Density of states near the Fermi level and work function computed for films that contain cobalt

This section treats 11 films that contain cobalt. The table gives their density of states near the Fermi level and work function, each computed with vdW-DF in SIESTA. A relaxation with PBEsol precedes these calculations and fixes the crystal structures.

| crystal | crystal structure | film | DOS within 0.2 eV of the Fermi level (states/eV per atom) | work function (eV) |
|---|---|---|---|---|
| Co2Pd(100) | Immm | 5.2 Å | 1.102 | 4.204 |
| CoNi2(0001) | CdI2 type | 6.0 Å | 1.377 | 4.553 |
| CoSi(110) | CsCl type | 11.7 Å | 0.618 | 4.744 |
| Fe3Co2Ni(110) | P4/mmm | 8.0 Å | 0.702 | 4.585 |
| Co2Ir3(001) | – | 10 Å, Co at the surface | 1.330 | 3.889 |
| CoNiRu(010) | P2_1/m | 5.1 Å | 1.627 | 4.157 |
| CoRu(0001) | – | 8 Å, Co at the surface | 1.369 | 4.253 |
| CoNi2Si6(10-10) | P-3m1 | 6.6 Å | 0.524 | 4.735 |
| CoCuTe4(001) | P2_1/c | 12.7 Å | 0.569 | 4.649 |
| CoNi6(100) | C2/m | 5.0 Å | 1.472 | 4.282 |
| CoNiB(110) | Fmmm | 7.1 Å | 0.979 | 4.616 |

Crystals with a larger work function mostly have a lower density of states near the Fermi level. One exception concerns CoNi2(0001) and Co2Pd(100): CoNi2(0001) has the larger work function, 4.553 eV compared with 4.204 eV, but its density of states near the Fermi level, 1.377 states/eV per atom, is higher than the 1.102 states/eV per atom of Co2Pd(100). A near match in work function between CoNi2(0001) (4.553 eV) and Fe3Co2Ni(110) (4.585 eV) does not carry over to the density of states near the Fermi level, which is 1.377 states/eV per atom for the one and 0.702 states/eV per atom for the other. For the work function, CoSi(110) marks the upper end of the table at 4.744 eV, and Co2Ir3(001) marks the lower end at 3.889 eV.